# Crystals that contain indium with their calculated volume per atom, effective hole mass, minimum direct gap and density

For each of 13 crystals that contain indium, the table shows the volume per atom, effective hole mass, minimum direct gap and density. These figures were computed with PBEsol, using VASP.

| crystal | volume per atom (Å³) | hole mass (mₑ) | minimum direct gap (eV) | density (g/cm³) |
|---|---|---|---|---|
| Al3In2P5 (Imm2) | 22.25 | 0.29 | 1.529 | 3.474 |
| LiInMoO4 (Cm) | 17.90 | 1.11 | 2.419 | 3.733 |
| Al2GaIn2P5 (C2) | 22.17 | 0.25 | 1.772 | 3.807 |
| Ga4InP5 (Cm) | 21.05 | 0.21 | 1.417 | 4.329 |
| Al3InSbAs3 (Ima2) | 25.66 | 0.20 | 0.569 | 4.388 |
| Ga2InP3 (C222_1) | 21.73 | 0.18 | 1.235 | 4.422 |
| Al2InAs3 (P3m1) | 24.60 | 0.16 | 0.790 | 4.428 |
| Sc2AlInO6 (P-6m2) | 11.67 | 1.28 | 2.715 | 4.663 |
| AlIn6As2P5 (R3m) | 25.42 | 0.10 | 0.344 | 4.763 |
| Ga2InAs2P (I-4m2) | 23.49 | 0.07 | 0.358 | 5.126 |
| Sc2Al3InN6 (P-3m1) | 9.98 | 0.64 | 1.901 | 5.127 |
| Mg2GaIn3O8 (R-3m) | 12.23 | 1.32 | 1.959 | 5.729 |
| InCo3O6 (R3) | 9.33 | 3.88 | 0.486 | 6.899 |

Among these crystals, Al3InSbAs3 has the largest volume per atom (25.66 Å³) and InCo3O6 the smallest volume per atom (9.33 Å³). There is a broad trend in the table. A larger volume per atom tends to go with a smaller effective hole mass, though not in every case. Not every crystal fits. Al3InSbAs3 has the larger volume per atom (25.66 Å³, against 23.49 Å³ for Ga2InAs2P) but the larger effective hole mass (0.20 mₑ, against 0.07 mₑ).